## Crystals of two elements: refractive index at 193 nm, extinction coefficient at 193 nm and reflectance at 589 nm

Calculations with r2SCAN (shifted to the DD-RSH-CAM gap) in VASP 6.6.1 supplied the refractive index at 193 nm, extinction coefficient at 193 nm and reflectance at 589 nm for the 8 crystals of two elements listed here.

| crystal | structure | refractive index at 193 nm | extinction coefficient at 193 nm | reflectance at 589 nm (%) |
|---|---|---|---|---|
| SiO2 | P3_221 | 1.48 | 0.00 | 3 |
| NaO | P4_2/mnm | 1.48 | 0.00 | 3 |
| LiO | P4_2/mnm | 1.50 | 0.00 | 3 |
| KO | P4_2/mnm | 1.62 | 0.16 | 4 |
| BeO | P4_2/mnm | 1.63 | 0.00 | 5 |
| GaN | zinc blende | 2.60 | 0.40 | 14 |
| TeO2 | P4_12_12 | 2.60 | 1.32 | 14 |
| ScN | zinc blende | 3.25 | 1.12 | 17 |

Read row by row, the table suggests that the extinction coefficient at 193 nm mostly follows the reflectance at 589 nm upward. The trend fails for BeO against KO: BeO leads in reflectance at 589 nm (5 % against 4 %), but its extinction coefficient at 193 nm is lower (0.00 against 0.16).